The table below lists the electronic permittivity, static permittivity and estimated Vickers hardness of 12 crystals that contain arsenic, all calculated with PBEsol in VASP.

```
crystal,structure,electronic relative permittivity,static relative permittivity,estimated Vickers hardness (GPa)
Al4As3P,Cm,9.2,11.33,6.0
Al3As2P,Cmc2_1,9.2,11.27,6.0
Al4As3P,R3m,9.2,11.27,6.2
Al2AsP,Cm,8.9,11.06,6.4
Al2GaAs2P,Cm,10.1,12.21,6.5
Al3AsP2,I-4m2,8.7,10.86,6.6
Al3AsP2,Cc,8.7,10.87,6.6
Al4AsP3,I-42m,8.6,10.78,6.7
Al4AsP3,Amm2,8.6,10.79,6.7
AlGa2AsP2,Cm,10.5,12.59,7.2
Al2BAsP2,Imm2,10.0,11.43,8.9
B6Sb5As,Cm,11.2,11.81,13.7
```

The electronic permittivity and the estimated Vickers hardness seem to vary independently in this set of crystals, with no clear pattern linking them.